# Maximum zone-centre phonon frequency without LO shift, formation energy and lattice parameter c in crystals of space group P-31m that contain tellurium

Below you find the maximum zone-centre phonon frequency without LO shift, formation energy and lattice parameter c of 6 crystals of space group P-31m that contain tellurium. None of these values were measured. They were calculated with rVV10 in the unnamed plane-wave code.

| crystal | max. phonon at Γ, no LO shift (cm⁻¹) | formation energy (eV/atom) | c (Å) |
|---|---|---|---|
| AlSnTe3 | 249 | −0.19 | 7.30 |
| GeBiTe3 | 263 | −0.14 | 7.14 |
| AlGeTe3 | 266 | −0.21 | 7.15 |
| AlSiTe3 | 476 | −0.22 | 7.12 |
| ScSiTe3 | 486 | −0.64 | 7.13 |
| AlPbTe3 | 223 | −0.12 | 6.69 |

Which crystal has the highest formation energy? The answer is AlPbTe3, with −0.12 eV/atom. The lowest formation energy is found for ScSiTe3, with −0.64 eV/atom. There is a tendency in the table. Crystals with a higher formation energy generally show a lower maximum zone-centre phonon frequency without LO shift. It holds for most crystals, but not necessarily for all.

Take GeBiTe3 and AlSnTe3 as a counterexample. Their formation energy values are −0.14 eV/atom and −0.19 eV/atom. Their maximum zone-centre phonon frequency without LO shift values are 263 cm⁻¹ and 249 cm⁻¹. So GeBiTe3 has the higher formation energy, but its maximum zone-centre phonon frequency without LO shift is higher. Follow the formation energy along AlSiTe3 −0.22 eV/atom, AlGeTe3 −0.21 eV/atom, AlSnTe3 −0.19 eV/atom, AlPbTe3 −0.12 eV/atom. It increases each time the changing element moves one row down its group.